The following table gathers calculated values of the density and longitudinal speed of sound for 6 crystals of three elements. All of them come from AM05 calculations carried out in SIESTA.

```
crystal	structure	density (g/cm³)	longitudinal speed of sound (km/s)
Mg2Zn3Se5	R3m	4.28	4.321
Mg2SeS	P-4m2	2.66	5.392
SnSiO4	F-43m	2.53	7.014
Na2NiO2	I4/mmm	2.39	4.212
LiBiCl6	R-3	3.63	2.706
K4ICl3	Pm-3m	2.23	3.284
```

In this table, the longitudinal speed of sound and the density show no clear relation to each other. The density is highest for Mg2Zn3Se5 (4.28 g/cm³) and lowest for K4ICl3 (2.23 g/cm³).